The table lists volume per atom, density, maximum zone-centre phonon frequency without LO shift and minimum optical phonon frequency for 8 crystals of space group I4mm, all calculated with CHGNet 0.3.0 in the chgnet package.

```
crystal    volume per atom (Å³)  density (g/cm³)  max. phonon at Γ, no LO shift (cm⁻¹)  min. optical phonon at Γ (cm⁻¹)
ZrMoO5                     20.0            3.175                                897.61                          -131.05
ZrWO5                      20.0            4.201                                966.88                          -176.53
HfMoO5                     19.4            4.330                                912.72                          -144.02
TaSbO5                     19.0            4.787                                941.11                            79.24
Ca3HfMoO7                  13.9            5.054                                725.26                           -80.82
LaMgScO4                   12.6            5.126                                767.71                          -230.35
SrMnInO4                   13.0            5.845                                590.01                          -174.14
Sr3HfVO7                   14.1            5.922                                633.82                            67.40
```

The density broadly runs against the volume per atom: a larger volume per atom usually comes with a lower density. Compare Sr3HfVO7 with LaMgScO4: Sr3HfVO7 has the larger volume per atom (14.1 Å³ against 12.6 Å³) but the higher density (5.922 g/cm³ against 5.126 g/cm³). Density is mean atomic mass over volume per atom. Sr3HfVO7 takes up more room per atom than LaMgScO4, but its atoms are heavier on average (50.4 u against 38.9 u), and that is why it comes out denser. Negative values in the phonon table stand for imaginary frequencies. These show that the structure is not stable in this form.